The table lists the calculated volume per atom and maximum atomic spin moment of 11 crystals of three elements, obtained at the PBE+U level with VASP. No calculation was needed for the mean atomic mass, which followed from each formula.

```json
[
  {"crystal": "Eu12Pd6Ge", "structure": "Im-3", "volume per atom (Å³)": 31.8, "max. spin moment of an atom (μB)": 6.8, "mean atomic mass (u)": 133},
  {"crystal": "CsFe2F7", "structure": "I4/mcm", "volume per atom (Å³)": 16.3, "max. spin moment of an atom (μB)": 4.4, "mean atomic mass (u)": 38},
  {"crystal": "VPd2O4", "structure": "P4_2/mbc", "volume per atom (Å³)": 15.1, "max. spin moment of an atom (μB)": 1.6, "mean atomic mass (u)": 47},
  {"crystal": "EuFeCo4", "structure": "Immm", "volume per atom (Å³)": 14.6, "max. spin moment of an atom (μB)": 6.7, "mean atomic mass (u)": 74},
  {"crystal": "BaCr2O4", "structure": "Pmn2_1", "volume per atom (Å³)": 14.1, "max. spin moment of an atom (μB)": 2.9, "mean atomic mass (u)": 44},
  {"crystal": "EuGa3Ni10", "structure": "Fmm2", "volume per atom (Å³)": 13.3, "max. spin moment of an atom (μB)": 6.7, "mean atomic mass (u)": 68},
  {"crystal": "Ca2V3O8", "structure": "C2/m", "volume per atom (Å³)": 12.5, "max. spin moment of an atom (μB)": 1.0, "mean atomic mass (u)": 28},
  {"crystal": "V3Mn3O8", "structure": "R-3m", "volume per atom (Å³)": 11.8, "max. spin moment of an atom (μB)": 4.6, "mean atomic mass (u)": 32},
  {"crystal": "Ni4SnO8", "structure": "R-3m", "volume per atom (Å³)": 11.3, "max. spin moment of an atom (μB)": 1.8, "mean atomic mass (u)": 37},
  {"crystal": "Mn2CoO5", "structure": "Amm2", "volume per atom (Å³)": 11.2, "max. spin moment of an atom (μB)": 3.5, "mean atomic mass (u)": 31},
  {"crystal": "V4Cu2O9", "structure": "P-3c1", "volume per atom (Å³)": 10.4, "max. spin moment of an atom (μB)": 1.5, "mean atomic mass (u)": 32}
]
```

Where the mean atomic mass was higher, the maximum atomic spin moment was usually larger too. The tendency did not hold for VPd2O4 and V3Mn3O8. Although VPd2O4 had the higher mean atomic mass, 47 u against 32 u, its maximum atomic spin moment was smaller (1.6 μB against 4.6 μB). At one end of the range was Eu12Pd6Ge, with a maximum atomic spin moment of 6.8 μB. At the other was Ca2V3O8, with 1.0 μB.